Crystals of space group P6_3/mmc: density of states near the Fermi level and volume per atom

For each of 9 crystals of space group P6_3/mmc the table gives density of states near the Fermi level and volume per atom from optB88-vdW calculations run in CP2K.

| crystal | DOS within 0.2 eV of the Fermi level (states/eV per atom) | volume per atom (Å³) |
|---|---|---|
| Ir3W | 0.56 | 14.730 |
| Hf2SnC | 0.36 | 17.547 |
| TaS2 | 0.77 | 19.679 |
| CaGa2 | 0.14 | 21.675 |
| Hf2InC | 0.24 | 17.630 |
| Li2CuP | 0.08 | 13.702 |
| Li2CuAs | 0.07 | 15.315 |
| Li2CuSb | 0.07 | 18.722 |
| Mg3Au | 0.27 | 20.552 |

Of all entries, CaGa2 reaches the largest volume per atom, 21.675 Å³, while Li2CuP has the smallest volume per atom, 13.702 Å³. No consistent trend links volume per atom and density of states near the Fermi level in these data. Mean volume per atom: 15.913 Å³ for the 3 crystals that contain copper, 18.636 Å³ for the remaining ones.